The table lists the surface energy and mean nearest-neighbour distance of 9 films with (110) faces, calculated with MACE-MPA-0+D3(BJ) in MACE 0.3.16.

| crystal | crystal structure | film | surface energy (J/m²) | mean nearest-neighbour distance (Å) |
|---|---|---|---|---|
| SrCaPCl(110) | P4/mmm | 15.2 Å | 0.51 | 2.870 |
| MgSiN2(110) | I-42d | 4.9 Å | 2.66 | 1.770 |
| HfC(110) | zinc blende | 7.1 Å | 2.27 | 2.096 |
| ZnSe(110) | zinc blende | 15.9 Å | 0.56 | 2.433 |
| HfSiO4(110) | I4_1/amd | 7.0 Å | 1.58 | 1.725 |
| MgZnO2(110) | P4/mmm | 6.4 Å | 1.13 | 2.125 |
| ZrSiO4(110) | F-43m | 8.8 Å | 1.30 | 1.683 |
| GaP(110) | zinc blende | 7.7 Å | 0.99 | 2.334 |
| ZnO(110) | zinc blende | 6.5 Å | 1.24 | 1.930 |

In most cases, the larger the mean nearest-neighbour distance, the lower the surface energy. Exceptions exist. One is MgSiN2(110), whose mean nearest-neighbour distance of 1.770 Å is larger than the 1.683 Å of ZrSiO4(110), while its surface energy of 2.66 J/m² is higher than the 1.30 J/m² of ZrSiO4(110). Averaged over the 3 crystals that contain silicon, the surface energy is 1.85 J/m², against 1.12 J/m² for the rest.